### Table: work function and maximum atomic spin moment of films that contain iron

The table below lists 15 films that contain iron with their work function and maximum atomic spin moment. All values were calculated with PBE in VASP. All calculations start from structures relaxed beforehand with PBEsol.

| crystal | crystal structure | film | work function (eV) | max. spin moment of an atom (μB) |
|---|---|---|---|---|
| Fe2RuPb(110) | Heusler | 6.5 Å | 4.282 | 2.794 |
| Fe3Se2S(10-10) | – | 10 Å, S at the surface | 5.132 | 2.370 |
| MnFeGe2(100) | P2_1 | 13.9 Å | 4.205 | 2.976 |
| FeNi3(111) | – | 8 Å, Ni at the surface | 5.053 | 2.912 |
| Fe3Si(110) | Fm-3m | 7.9 Å | 4.777 | 2.596 |
| FeCoNi2(110) | Pmmm | 8.0 Å | 5.083 | 2.785 |
| FeCoNi(010) | Imm2 | 3.5 Å | 4.640 | 2.795 |
| Fe3Co5Ag2(110) | – | 10 Å, Ag at the surface | 4.723 | 2.683 |
| Fe2CoNi(110) | P4/mmm | 8.1 Å | 4.750 | 2.895 |
| CsFe2As2(101) | I4/mmm | 7.2 Å | 3.523 | 2.220 |
| FeCoB2(100) | Pmn2_1 | 9.0 Å | 5.041 | 2.022 |
| Fe3Ni2(10-11) | R-3m | 9.9 Å | 4.529 | 2.843 |
| Fe3Sn(0001) | P6_3/mmc | 4.3 Å | 4.471 | 2.472 |
| AlFe(110) | CsCl type | 10.1 Å | 4.557 | 1.925 |
| FeSe(10-10) | – | 10 Å, Se at the surface | 4.904 | 2.212 |

MnFeGe2(100) has the largest maximum atomic spin moment of all entries (2.976 μB), while AlFe(110) has the smallest (1.925 μB). Knowing the maximum atomic spin moment of a crystal here does not tell you much about its work function.